# Transverse speed of sound, formation energy and longitudinal speed of sound for a set of crystals that contain strontium

The table lists the transverse speed of sound, formation energy and longitudinal speed of sound of 9 crystals that contain strontium. All values were calculated with SevenNet-0 in SevenNet 0.13.0.

\begin{tabular}{lrrr}
\hline
crystal & transverse speed of sound (km/s) & formation energy (eV/atom) & longitudinal speed of sound (km/s) \\
\hline
Ba2SrCaCu4Bi4 (C2/m) & 1.416 & -0.547 & 2.831 \\
KSrFe4As4 (C2/m) & 2.143 & -0.445 & 3.994 \\
BaSrO4 (Pmmn) & 2.697 & -1.908 & 4.813 \\
Sr2HfNbO6 (P2\_1/c) & 2.955 & -3.071 & 5.890 \\
Sr2ZrNbO6 (C2/m) & 3.232 & -3.004 & 6.451 \\
Sr3MgO4 (P4/mmm) & 3.421 & -2.590 & 5.853 \\
Sr2ScNbO6 (P4/mmm) & 3.959 & -3.066 & 7.100 \\
Sr4TaNbAl2O12 (I4/mmm) & 4.151 & -2.997 & 7.183 \\
Ba2SrTi3O9 (P-3m1) & 4.181 & -3.141 & 7.223 \\
\hline
\end{tabular}

In most pairs of crystals, the one with the higher transverse speed of sound also had the higher longitudinal speed of sound. Sr3MgO4 and Sr2HfNbO6 did not fit this. The transverse speed of sound of Sr3MgO4 was higher (3.421 km/s against 2.955 km/s), but its longitudinal speed of sound, 5.853 km/s, was lower than the 5.890 km/s of Sr2HfNbO6. The transverse speed of sound was highest for Ba2SrTi3O9 and lowest for Ba2SrCaCu4Bi4, with values of 4.181 km/s and 1.416 km/s. The 4 crystals that contain niobium averaged 3.574 km/s in transverse speed of sound, while all other crystals averaged 2.772 km/s. Calculations of this kind do not show whether a crystal can be made, and some of the crystals here exist only on paper.